The following table gives calculated values of minimum direct gap and electron affinity for 9 films with (11-20) faces. The calculations were carried out in Quantum ESPRESSO at the PBE level.

```json
[
  {"crystal": "Zn4CdTeS4(11-20)", "crystal structure": "R3m", "film": "6.0 Å", "minimum direct gap (eV)": 1.90, "electron affinity (eV)": 3.78},
  {"crystal": "CuAgBr2(11-20)", "crystal structure": "P3m1", "film": "6.3 Å", "minimum direct gap (eV)": 1.63, "electron affinity (eV)": 3.92},
  {"crystal": "Zn3Se2S(11-20)", "crystal structure": "P3m1", "film": "8.0 Å", "minimum direct gap (eV)": 2.01, "electron affinity (eV)": 3.83},
  {"crystal": "CsRbH2(11-20)", "crystal structure": "R-3m", "film": "6.6 Å", "minimum direct gap (eV)": 1.99, "electron affinity (eV)": 1.15},
  {"crystal": "CdZnS2(11-20)", "crystal structure": "R3m", "film": "8.0 Å", "minimum direct gap (eV)": 1.95, "electron affinity (eV)": 4.10},
  {"crystal": "Al2Ga2AsP3(11-20)", "crystal structure": "R3m", "film": "3.9 Å", "minimum direct gap (eV)": 2.10, "electron affinity (eV)": 3.72},
  {"crystal": "GaInAsN(11-20)", "crystal structure": "P3m1", "film": "5.6 Å", "minimum direct gap (eV)": 0.69, "electron affinity (eV)": 4.56},
  {"crystal": "AlIn4As4P(11-20)", "crystal structure": "R3m", "film": "8.6 Å", "minimum direct gap (eV)": 1.03, "electron affinity (eV)": 4.04},
  {"crystal": "GaAlSb2(11-20)", "crystal structure": "P3m1", "film": "11.0 Å", "minimum direct gap (eV)": 1.01, "electron affinity (eV)": 3.88}
]
```

Crystals with a larger minimum direct gap tend to have a smaller electron affinity, although the trend is not strict. One pair that departs from this trend is CdZnS2(11-20) and GaAlSb2(11-20). Although the minimum direct gap of CdZnS2(11-20) is larger (1.95 eV compared with 1.01 eV), its electron affinity of 4.10 eV is larger than the 3.88 eV found for GaAlSb2(11-20). The electron affinity of GaInAsN(11-20), 4.56 eV, is the largest in the set, whereas that of CsRbH2(11-20), 1.15 eV, is the smallest. Zn3Se2S(11-20) and CsRbH2(11-20) have nearly the same minimum direct gap, 2.01 eV and 1.99 eV, but clearly different values of electron affinity, namely 3.83 eV and 1.15 eV.